Table of elastic constant C11, bulk modulus, Poisson's ratio and shear modulus for elemental crystals

Calculations with CHGNet 0.3.0 in the chgnet package provided the elastic constant C11, bulk modulus, Poisson's ratio and shear modulus of the 13 elemental crystals listed here.

| crystal | structure | C11 (GPa) | bulk modulus (GPa) | Poisson's ratio | shear modulus (GPa) |
|---|---|---|---|---|---|
| Ir | fcc | 432 | 350 | 0.3985 | 76.3 |
| W | bcc | 322 | 264 | 0.4050 | 53.6 |
| Ru | fcc | 304 | 284 | 0.4265 | 43.9 |
| Ni | fcc | 269 | 216 | 0.3562 | 68.7 |
| V | bcc | 232 | 161 | 0.3671 | 47.0 |
| Cu | fcc | 189 | 171 | 0.4142 | 31.1 |
| Nb | bcc | 163 | 132 | 0.4641 | 9.7 |
| Zr | P6/mmm | 123 | 96 | 0.4499 | 10.0 |
| Ti | hcp | 100 | 82 | 0.4460 | 9.2 |
| Ti | fcc | 88 | 83 | 0.4646 | 6.0 |
| Ag | fcc | 88 | 74 | 0.3940 | 16.8 |
| Al | fcc | 61 | 51 | 0.4136 | 9.4 |
| Ac | fcc | 27 | 25 | 0.4177 | 4.3 |

- In general, the Poisson's ratio is lower where the shear modulus is higher.
- Nb does not follow this tendency: its shear modulus is higher than that of Ac (9.7 GPa compared with 4.3 GPa), yet its Poisson's ratio is higher (0.4641 compared with 0.4177).
- Al and Ru form another exception. Although Ru has the higher shear modulus of the two, at 43.9 GPa compared with 9.4 GPa, its Poisson's ratio of 0.4265 is higher than the 0.4136 of Al.
- Ti (fcc) shows the highest Poisson's ratio in the table, 0.4646, while Ni shows the lowest, 0.3562.